We report the transverse speed of sound, longitudinal speed of sound and formation energy of 10 crystals that contain indium. Every value results from a calculation with MACE-MPA-0 in MACE.

| crystal | transverse speed of sound (km/s) | longitudinal speed of sound (km/s) | formation energy (eV/atom) |
|---|---|---|---|
| Sc2Al3InN6 (P1) | 3.965 | 7.54 | -1.234 |
| Y3ScIn2N6 (Pmmm) | 4.047 | 6.81 | -1.065 |
| GaInN2 (R-3m) | 3.425 | 6.27 | 0.146 |
| Li3GaIn2O6 (C2/m) | 3.059 | 5.46 | -1.911 |
| InBPN (Pmc2_1) | 2.292 | 5.01 | -0.108 |
| AlInSe3 (R3c) | 1.986 | 4.08 | -0.586 |
| In7As6P (R3m) | 2.032 | 4.00 | -0.242 |
| InNiSb (half-Heusler) | 1.889 | 3.74 | -0.156 |
| LiInS (P4/mmm) | 1.573 | 3.20 | -0.543 |
| AlGaIn6Te7S (Cm) | 1.435 | 2.49 | -0.360 |

The longitudinal speed of sound and the transverse speed of sound follow a common trend: where the longitudinal speed of sound is higher, the transverse speed of sound is usually higher too. One exception is Sc2Al3InN6: its longitudinal speed of sound is higher than that of Y3ScIn2N6 (7.54 km/s against 6.81 km/s), yet its transverse speed of sound is lower (3.965 km/s against 4.047 km/s). The longitudinal speed of sound ranges from 2.49 km/s for AlGaIn6Te7S to 7.54 km/s for Sc2Al3InN6. Whether all of these crystals can be prepared remains open from such calculations, since some exist only on paper.